Calculated transverse speeds of sound of crystals of space group Pmc2_1

Listed are 12 crystals of space group Pmc2_1 together with their transverse speeds of sound. The numbers come from calculations with PBEsol, run in VASP. The mean atomic mass is not a calculated result. It follows directly from the chemical formula.

| crystal | transverse speed of sound (km/s) | mean atomic mass (u) |
|---|---|---|
| Zn2TeSe | 2.1 | 84.3 |
| ZnBeS2 | 3.6 | 34.6 |
| NiRuSi2 | 4.0 | 54.0 |
| GaAlSb2 | 2.5 | 85.1 |
| TiSiO4 | 3.3 | 23.3 |
| AlTlPN | 2.5 | 69.1 |
| PdPtSi2 | 2.7 | 89.4 |
| ZnCdSe2 | 1.9 | 83.9 |
| MgZnSe2 | 2.1 | 61.9 |
| GaInN2 | 3.4 | 53.1 |
| AlBPN | 5.3 | 20.7 |
| SrCaH4 | 3.2 | 22.0 |

Crystals with a higher mean atomic mass tend to have a lower transverse speed of sound, though the trend has exceptions. NiRuSi2 runs against this trend. Its mean atomic mass is higher than that of SrCaH4 (54.0 u against 22.0 u), yet its transverse speed of sound is higher (4.0 km/s against 3.2 km/s).